Young's modulus, volume per atom and band gap of 6 crystals that contain hydrogen, from vdW-DF-C09 calculations in SIESTA. Mean atomic mass: from the formula, not from the calculations.

```
crystal   structure  Young's modulus (GPa)  volume per atom (Å³)  mean atomic mass (u)  band gap (eV)
RbTlH2       P4/mmm                  30.67                  20.1                  73.0            0.3
YH2F         P4/mmm                  52.16                  19.3                  27.5            2.4
SrH2           Pnma                  65.96                  14.4                  29.9            3.1
CdH2O2        P-3m1                  72.56                   9.5                  29.3            1.5
MgCdH4O4       C2/m                  94.51                   8.7                  20.5            2.3
NiH2O2        P-3m1                 125.19                   7.2                  18.5            0.8
```

NiH2O2 has the highest Young's modulus (125.19 GPa), and RbTlH2 has the lowest Young's modulus (30.67 GPa). Without exception, the order by volume per atom runs opposite to the order by Young's modulus. 3 crystals contain oxygen. Their mean Young's modulus is 97.42 GPa, that of the others 49.60 GPa.